**Calculated densities of states near the Fermi level for crystals that contain silicon**

For 9 crystals that contain silicon we have calculated the densities of states near the Fermi level with LDA, and the runs were done in VASP. The results are tabulated below. These runs used structures relaxed previously with PBEsol. Unlike the other columns, the mean atomic mass is not a computed quantity but follows from the formula.

| crystal | DOS within 0.2 eV of the Fermi level (states/eV per atom) | mean atomic mass (u) |
|---|---|---|
| Si7Ge (R3) | 0.124 | 33.65 |
| Ag4SiGeSb4 (Amm2) | 0.342 | 101.92 |
| NbWSi4 (C2/m) | 0.261 | 64.85 |
| VSi2 (P6_422) | 0.595 | 35.70 |
| NbNiSi2Ge2 (C2) | 0.594 | 58.84 |
| Co2RuSi6 (Immm) | 0.450 | 43.05 |
| Pt2SiGe (Pmc2_1) | 0.234 | 122.72 |
| NiPdSi2 (Pmn2_1) | 0.248 | 55.32 |
| LaFeSi (P4/nmm) | 0.896 | 74.28 |

No obvious pattern links the mean atomic mass of these crystals to their density of states near the Fermi level. The highest density of states near the Fermi level in the table belongs to LaFeSi (0.896 states/eV per atom), and the lowest to Si7Ge (0.124 states/eV per atom).